The table below lists the band gap and volume per atom of 17 crystals of space group R-3, all calculated with LDA in the unnamed code.

```
crystal   band gap (eV)  volume per atom (Å³)
MgSiO3             6.42                   8.6
MgGeO3             4.24                   9.5
ScAlO3             4.50                   9.7
MgTiO3             3.65                   9.9
TiZnO3             3.06                   9.9
ScGaO3             4.36                  10.3
MgSnO3             2.92                  11.0
WTeO6              2.05                  11.9
YScO3              4.40                  12.5
Cr2S3              0.00                  14.8
Al2S3              2.09                  17.1
Cr2Se3             0.00                  17.5
PdPt3Se8           0.00                  18.9
Cr2Te3             0.00                  21.9
In2S3              0.51                  22.2
PdPt3Te8           0.00                  23.3
Bi2S3              0.77                  27.8
```

Crystals with a larger volume per atom tend to have a smaller band gap. One deviation concerns YScO3 and TiZnO3, where the volume per atom is larger for YScO3 (12.5 Å³, compared with 9.9 Å³ for TiZnO3) but the band gap of YScO3 (4.40 eV) is larger than that of TiZnO3 (3.06 eV). The 9 crystals that contain oxygen have a mean band gap of 3.96 eV, compared with 0.42 eV for the rest.

In general, LDA yields band gaps smaller than the measured ones.